Each row of the table is one of 17 crystals of space group C2/c, and the columns give its band gap, mean nearest-neighbour distance and effective electron mass. The numbers were calculated in VASP 6.6.1 with PBE.

```
crystal     band gap (eV)  mean nearest-neighbour distance (Å)  electron mass (mₑ)
Ca3Sc2N4            2.271                               2.2445                 1.2
GeSnO3              1.387                               1.8536                 0.4
Li6Hf2Se7           1.561                               2.6042                 1.3
Li5TiP3             0.670                               2.4462                 0.6
BaSrZrHfO6          3.577                               2.2229                 0.6
LiTaO3              4.168                               1.9745                 2.5
CdNiSi2O6           1.599                               1.7392                 2.9
Na2PbO2             1.885                               2.2223                 0.8
Ca3In2N4            0.843                               2.2665                 0.2
YScAlN3             0.592                               2.1463                 0.3
Ca3Ga2N4            1.917                               2.1341                 0.2
Li6Hf2S7            1.900                               2.4778                 0.9
AgSbS2              1.354                               2.4742                 0.6
Sc3AlInN5           1.077                               2.1769                 0.6
CaAg2O2             1.340                               2.1232                 0.9
TaNbAg2O6           2.209                               2.0482                 0.8
Ag2PbO2             1.347                               2.1402                 0.6
```

The mean nearest-neighbour distance ranges from 1.7392 Å for CdNiSi2O6 to 2.6042 Å for Li6Hf2Se7. The band gap and the mean nearest-neighbour distance do not follow each other in any clear way here.